## Overview of substitution energy, gap between filled and empty levels and maximum atomic spin moment for point defects in crystals that contain oxygen

You'll find 10 point defects in crystals that contain oxygen listed below together with their substitution energy, gap between filled and empty levels and maximum atomic spin moment, each calculated with r2SCAN+rVV10 using the unnamed code.

```
crystal	crystal structure	defect	substitution energy (eV)	gap between filled and empty levels (eV)	max. spin moment of an atom (μB)
CaV2O5	Pmmn	S-doped, cell of 32 atoms	3.2	0.621	0.935
YCuO2	R-3m	Cd-doped, cell of 28 atoms	1.1	0.046	0.119
BaNiO2	Cmcm	Cu-doped, cell of 32 atoms	0.8	0.374	0.565
LiLa2FeO6	R-3	Hf-doped, cell of 40 atoms	0.8	0.072	2.379
LaYO3	R32	Sr-doped, cell of 30 atoms	4.4	0.000	0.143
TaInO4	P2/c	Zn-doped, cell of 24 atoms	3.1	0.000	0.133
ScTaO4	P2/c	Hf-doped, cell of 24 atoms	1.9	0.000	0.112
La2MgMnO6	R-3	Li-doped, cell of 40 atoms	3.5	0.000	2.515
ThSeO	P4/nmm	As-doped, cell of 24 atoms	2.7	0.000	0.411
GeNi2O4	spinel	H-doped, cell of 28 atoms	4.0	1.084	1.681
```

I can't see any clear relation between maximum atomic spin moment and substitution energy in this table. All defects here are neutral, with energies given for exchange of atoms with the pure elements.